## Band gap, elastic constant C12, elastic constant C44 and elastic constant C11 of crystals that contain boron

The table lists band gap, elastic constant C12, elastic constant C44 and elastic constant C11 for 6 crystals that contain boron. All values were calculated with AM05 in VASP 6.6.1.

\begin{tabular}{lrrrrr}
\hline
crystal & structure & band gap (eV) & C12 (GPa) & C44 (GPa) & C11 (GPa) \\
\hline
BSb & zinc blende & 0.702 & 61.5 & 104.15 & 193 \\
B3PN2 & I-4m2 & 1.093 & 49.9 & 295.33 & 615 \\
BAs & zinc blende & 1.113 & 71.5 & 149.59 & 277 \\
BaB6 & Pm-3m & 0.000 & 25.8 & 106.86 & 396 \\
CaB6 & Pm-3m & 0.000 & 8.4 & 39.45 & 439 \\
LaB6 & Pm-3m & 0.000 & 25.4 & 90.88 & 489 \\
\hline
\end{tabular}

The elastic constant C12 and the band gap tend to rise together. BSb and B3PN2 go against the tendency. The elastic constant C12 is higher for BSb, at 61.5 GPa against 49.9 GPa. Its band gap is still smaller, at 0.702 eV against 1.093 eV.